Table of substitution energy and maximum gap near the Fermi level for antimony-doped crystals

The following data cover 10 antimony-doped crystals. Their substitution energy and maximum gap near the Fermi level were calculated with rVV10, using the unnamed code.

```
crystal     crystal structure                      defect  substitution energy (eV)  max. gap near the Fermi level (eV)
PbO                    P6_3mc  Sb-doped, cell of 32 atoms                     0.579                                1.29
HgCN2                  P2_1/c  Sb-doped, cell of 32 atoms                     0.135                                0.92
WMoTeSe3                   Cm  Sb-doped, cell of 24 atoms                     1.808                                0.75
HfSe2               CdI2 type  Sb-doped, cell of 27 atoms                     3.768                                0.58
WMo3Te6Se2               Imm2  Sb-doped, cell of 24 atoms                     1.548                                0.50
SiBi4Te7                P-3m1  Sb-doped, cell of 48 atoms                     0.234                                0.38
WMo3Te8                 P-6m2  Sb-doped, cell of 36 atoms                     1.032                                0.37
GeSnBi4Te8               C2/m  Sb-doped, cell of 28 atoms                     0.678                                0.27
GeBi2Te4                  R3m  Sb-doped, cell of 28 atoms                     0.301                                0.26
Ge2As2Te5               P-3m1  Sb-doped, cell of 36 atoms                     0.427                                0.24
```

There is no evident connection here between maximum gap near the Fermi level and substitution energy.

Each defect is neutral. Its energy is given for exchange of atoms with the pure elements.